### Calculated Fermi velocity and density of states near the Fermi level of crystals that contain copper

For 10 crystals that contain copper, we calculated Fermi velocity and density of states near the Fermi level with r2SCAN, using the unnamed code. The results are given in the following table. The crystal structures used here had been relaxed beforehand with PBEsol.

| crystal | structure | mean Fermi velocity (×10⁵ m/s) | DOS within 0.2 eV of the Fermi level (states/eV per atom) |
|---|---|---|---|
| AlCuRu | I4mm | 3.082 | 0.938 |
| CoCu2Mo | P4mm | 3.363 | 0.686 |
| CoCu | CsCl type | 3.615 | 0.821 |
| Hf2Cu | I4/mmm | 4.096 | 0.456 |
| AlCoCuIr | I-4m2 | 4.262 | 0.598 |
| AlCoCu | I4mm | 4.313 | 0.434 |
| CoCu | R-3m | 5.316 | 0.535 |
| In2CuRh | P4/mmm | 6.053 | 0.433 |
| ZrAlCu2 | Heusler | 7.768 | 0.287 |
| CuPtTe2 | P4/mmm | 9.044 | 0.526 |

The highest density of states near the Fermi level in the table belongs to AlCuRu, at 0.938 states/eV per atom, and the lowest to ZrAlCu2, at 0.287 states/eV per atom. There is a general tendency for the density of states near the Fermi level to be lower in crystals whose Fermi velocity is higher. An exception is found in CoCu (R-3m) and Hf2Cu. The Fermi velocity is 5.316 ×10⁵ m/s for CoCu (R-3m) and 4.096 ×10⁵ m/s for Hf2Cu, so CoCu (R-3m) has the higher Fermi velocity, while its density of states near the Fermi level, 0.535 states/eV per atom, is higher than that of Hf2Cu, 0.456 states/eV per atom.